We calculate the effective electron mass and mean nearest-neighbour distance of 13 crystals that contain oxygen with optB88-vdW, using SIESTA, and collect the results in the table below.

| crystal | structure | electron mass (mₑ) | mean nearest-neighbour distance (Å) |
|---|---|---|---|
| Ta2CdO6 | C2/m | 0.9 | 1.9236 |
| SiSn3O8 | R-3 | 0.1 | 1.9353 |
| AlGaIn2O6 | Cm | 0.2 | 1.9685 |
| Cd4SiSnO8 | P2/m | 0.1 | 2.0705 |
| Sr2HfTiO6 | C2/m | 0.7 | 2.1042 |
| Sn2Pb4Sb2O13 | Imm2 | 0.3 | 2.1291 |
| Y2SnPbO6 | R32 | 8.5 | 2.1369 |
| Ba3HfTi2O9 | P-3m1 | 0.6 | 2.1810 |
| Ba2HfTiO6 | Fm-3m | 0.7 | 2.1939 |
| Ba2NbBiO6 | I4/m | 0.6 | 2.2024 |
| Zr3HfO8 | Pmmm | 0.8 | 2.2101 |
| KZr2BiO6 | P4/mmm | 0.5 | 2.2348 |
| Ba2HfPbO6 | I4/m | 0.4 | 2.2456 |

With 2.2456 Å, Ba2HfPbO6 tops the table in mean nearest-neighbour distance, and Ta2CdO6 comes last with 1.9236 Å. No consistent trend links the effective electron mass to the mean nearest-neighbour distance among the crystals listed.